Table: volume per atom, elastic constant C12 and elastic constant C33 of crystals of space group P4/nmm

This table collects calculated volume per atom, elastic constant C12 and elastic constant C33 for 19 crystals of space group P4/nmm. The calculations used PET-MAD-S 1.6 and were carried out in UPET. The column for mean atomic mass is derived from the formula of each crystal and involves no calculation.

| crystal | volume per atom (Å³) | mean atomic mass (u) | C12 (GPa) | C33 (GPa) |
|---|---|---|---|---|
| RbZnBi | 33.122 | 119.94 | 10.3 | 24.59 |
| BaCdBiF | 26.979 | 119.43 | 13.9 | 35.85 |
| SrCdSbF | 23.665 | 85.20 | 22.9 | 56.58 |
| InAgSe2 | 22.983 | 95.16 | 40.9 | 87.84 |
| CaCd3Si | 22.849 | 81.08 | 39.7 | 101.14 |
| CaCdBiF | 22.749 | 95.12 | 23.6 | 54.90 |
| NaAgSe | 21.929 | 69.94 | 17.4 | 63.44 |
| HfPdGe | 18.258 | 119.18 | 73.7 | 229.91 |
| NbPdGe | 16.649 | 90.65 | 167.7 | 321.39 |
| TaCu | 15.011 | 122.25 | 193.2 | 285.22 |
| MgCuP | 14.878 | 39.61 | 33.8 | 156.62 |
| VPdGe | 14.742 | 76.66 | 157.5 | 313.07 |
| ZrWN | 14.161 | 96.36 | 195.6 | 229.70 |
| WO3 | 13.890 | 57.96 | 168.5 | 156.72 |
| CaPdBN | 13.426 | 42.83 | 90.7 | 236.27 |
| NbWC | 13.071 | 96.25 | 208.1 | 512.74 |
| TaAlN | 13.020 | 73.98 | 168.7 | 294.42 |
| AlMoN | 12.356 | 45.65 | 152.1 | 296.16 |
| NbSiC | 12.004 | 44.33 | 169.8 | 362.05 |

Of the crystals in the table, NbWC has the highest elastic constant C33, at 512.74 GPa, and RbZnBi has the lowest elastic constant C33, at 24.59 GPa. Ranked by elastic constant C33, the crystals largely follow the same ranking in elastic constant C12, but the match is not exact. The tendency does not hold for VPdGe and ZrWN. Although VPdGe has a higher elastic constant C33 (313.07 GPa against 229.70 GPa), its elastic constant C12 is lower (157.5 GPa against 195.6 GPa).